Values of mean nearest-neighbour distance and surface energy obtained for films that contain antimony

Using MACE with MACE-MPA-0, the mean nearest-neighbour distance and surface energy were computed for 8 films that contain antimony. The table below summarises the results.

```
crystal,crystal structure,film,mean nearest-neighbour distance (Å),surface energy (J/m²)
Ni3Sb(100),Pmmn,8.6 Å,2.5581,1.25
Al2Ga2InSb5(11-20),R3m,8.9 Å,2.6829,0.43
Ca4SbPO(100),I4mm,11.3 Å,2.5825,0.74
La2AgIrSb2(11-20),R3m,4.7 Å,2.7117,0.66
LaSb(001),rock salt,16.1 Å,3.2331,0.47
GaIn2Sb3(010),Imm2,13.8 Å,2.7551,0.40
Ru2SbP(100),Pmn2_1,9.4 Å,2.4027,1.18
NaCdSb(010),Pnma,4.7 Å,2.9494,0.41
```

Of the crystals in the table, LaSb(001) had the largest mean nearest-neighbour distance, at 3.2331 Å, and Ru2SbP(100) the smallest, at 2.4027 Å. The table showed a tendency for the surface energy to be lower in crystals where the mean nearest-neighbour distance was larger.

Compared with GaIn2Sb3(010), LaSb(001) had a larger mean nearest-neighbour distance, 3.2331 Å against 2.7551 Å, and yet a higher surface energy, 0.47 J/m² against 0.40 J/m², contrary to the tendency. The surface energy of Ni3Sb(100) was 1.25 J/m² and that of Ca4SbPO(100) was 0.74 J/m², a clear difference, while their mean nearest-neighbour distance was nearly equal at 2.5581 Å and 2.5825 Å.